For this exercise we calculated the refractive indices at 589 nm with excitons of 6 crystals that contain sulfur with HSE06+BSE, using VASP, and collected the results in the table. Each crystal structure was first relaxed with HSE06, and the calculations started from these geometries. The mean atomic mass is included for comparison. It is taken from the formula and does not depend on the calculations.

```
crystal,structure,mean atomic mass (u),"refractive index at 589 nm, with excitons"
LiBS2,I-42d,20.47,2.5
MgS,zinc blende,28.18,2.2
CuCSN,P6_3mc,30.41,2.3
GeS2,I-42d,45.58,2.6
AgBS2,I-42d,45.70,2.8
GeSnS4,I-4,53.26,2.6
```

In most cases, the crystal with the higher refractive index at 589 nm with excitons also has the higher mean atomic mass. A counterexample is found in LiBS2 and MgS: 2.5 against 2.2 in refractive index at 589 nm with excitons, so LiBS2 has the higher refractive index at 589 nm with excitons, but 20.47 u against 28.18 u in mean atomic mass, so its mean atomic mass is lower. Of the crystals in the table, AgBS2 has the highest refractive index at 589 nm with excitons, 2.8, and MgS has the lowest, 2.2.